Given below: lattice parameter b, density, minimum direct gap and effective hole mass of 11 crystals of space group P2/m. All values were calculated with rev-vdW-DF2, using VASP.

```
crystal    b (Å)  density (g/cm³)  minimum direct gap (eV)  hole mass (mₑ)
HfPtS4     3.603              6.8                     0.89            0.58
HfSeS      3.675              6.8                     0.66            0.26
GeBiSbTe4  4.324              6.8                     0.37            0.07
HfPt2SnS8  3.621              6.3                     1.07            0.71
ZrPtS4     3.623              5.6                     0.81            0.57
Sn2Se3S    3.824              5.5                     0.66            0.70
LaScO3     3.734              5.5                     3.07            1.59
ScSbTeSe2  4.027              5.4                     0.90            0.27
TiPtS4     3.493              5.4                     0.48            0.50
SnPbBr4    4.367              5.2                     2.06            0.90
CaZnBr4    3.953              4.1                     2.75            0.90
```

Crystals with a larger minimum direct gap mostly have a larger effective hole mass as well. This does not hold for ScSbTeSe2 and Sn2Se3S. The minimum direct gap of ScSbTeSe2, 0.90 eV, exceeds the 0.66 eV of Sn2Se3S, but the effective hole mass of ScSbTeSe2 is smaller: 0.27 mₑ against 0.70 mₑ. Of all entries, LaScO3 has the largest effective hole mass and GeBiSbTe4 the smallest: 1.59 mₑ and 0.07 mₑ. Down the group, the effective hole mass rises throughout: TiPtS4 0.50 mₑ, ZrPtS4 0.57 mₑ, HfPtS4 0.58 mₑ.